This entry collects effective hole mass, minimum optical phonon frequency and maximum zone-centre phonon frequency without LO shift of 12 crystals of three elements. We calculated everything with PBE, using the unnamed plane-wave code.

| crystal | structure | hole mass (mₑ) | min. optical phonon at Γ (cm⁻¹) | max. phonon at Γ, no LO shift (cm⁻¹) |
|---|---|---|---|---|
| AuReO4 | I4_1/a | 2.202 | -46.4 | 913.3 |
| HfGeO4 | P2_1/c | 1.961 | 58.6 | 765.8 |
| YGa5N6 | P3m1 | 0.618 | 33.2 | 716.6 |
| BaSrO2 | R-3m | 1.143 | 71.3 | 391.0 |
| Hf4SeS7 | R3m | 0.499 | 47.5 | 319.5 |
| NaLuS2 | R-3m | 0.507 | 113.0 | 277.8 |
| ScNbO4 | Cmmm | 2.159 | -149.6 | 772.8 |
| YTaO4 | P2/c | 2.057 | 107.2 | 786.0 |
| Sr3SiSe | P3m1 | 0.557 | 40.5 | 249.2 |
| TiZnO3 | Pna2_1 | 2.323 | 60.6 | 749.9 |
| CsS2O6 | R-3m | 0.843 | -487.5 | 732.3 |
| InPO3 | R32 | 1.180 | -410.7 | 498.4 |

Roughly speaking, effective hole mass follows maximum zone-centre phonon frequency without LO shift: a higher maximum zone-centre phonon frequency without LO shift mostly goes with a larger effective hole mass. YTaO4 and TiZnO3 don't fit this. The maximum zone-centre phonon frequency without LO shift of YTaO4 is higher (786.0 cm⁻¹ vs. 749.9 cm⁻¹), but its effective hole mass of 2.057 mₑ is smaller than the 2.323 mₑ of TiZnO3. On average, the effective hole mass is 1.734 mₑ for the 8 crystals that contain oxygen and 0.545 mₑ for the others. In the phonon table below, any negative frequency is an imaginary frequency. Where one shows up, the structure isn't stable as it is.